The table lists the surface energy and minimum direct gap of 9 films with (110) faces. I calculated all values with PBEsol in FLEUR.

```
crystal       crystal structure    film  surface energy (J/m²)  minimum direct gap (eV)
AgCl(110)             rock salt  21.2 Å                   0.38                      0.9
SrCaPBr(110)             P4/mmm   6.1 Å                   0.33                      0.9
Pb2SeS(110)              P4/mmm  12.0 Å                   0.24                      1.0
MgCdS2(110)              P4/mmm  10.6 Å                   0.40                      1.4
GaP(110)            zinc blende  15.4 Å                   0.89                      1.6
GaN(110)            zinc blende   9.5 Å                   1.93                      1.7
MgS(110)              rock salt  11.0 Å                   1.01                      1.8
ZnS(110)            zinc blende  11.4 Å                   0.53                      2.4
CsI(110)              CsCl type  19.1 Å                   0.13                      3.5
```

The highest surface energy in the table belongs to GaN(110) (1.93 J/m²), the lowest to CsI(110) (0.13 J/m²). Knowing the surface energy of a crystal in this set says little about its minimum direct gap.